Calculated maximum gap near the Fermi level and distance to the site's neighbours of point defects in crystals that contain oxygen

This data set lists the maximum gap near the Fermi level and distance to the site's neighbours of 6 point defects in crystals that contain oxygen, all calculated with PBE0 in the unnamed plane-wave code.

| crystal | crystal structure | defect | max. gap near the Fermi level (eV) | mean distance to neighbours (Å) |
|---|---|---|---|---|
| ZrO2 | P4_2/nmc | Ba-doped, cell of 48 atoms | 6.210 | 2.570 |
| CaGe2O5 | Pbam | Si-doped, cell of 32 atoms | 5.663 | 1.749 |
| Sr2NbAlO6 | Fm-3m | S-doped, cell of 40 atoms | 4.750 | 2.265 |
| In2O3 | R-3c | 3.57% Au | 2.358 | 2.208 |
| SrLu2O4 | Cmcm | In-doped, cell of 28 atoms | 2.038 | 2.626 |
| Ba2In2O5 | Ima2 | Zn-doped, cell of 36 atoms | 1.769 | 2.191 |

The maximum gap near the Fermi level is largest for Ba-doped ZrO2, with 6.210 eV, and smallest for Zn-doped Ba2In2O5, with 1.769 eV. No clear trend connects the distance to the site's neighbours with the maximum gap near the Fermi level here.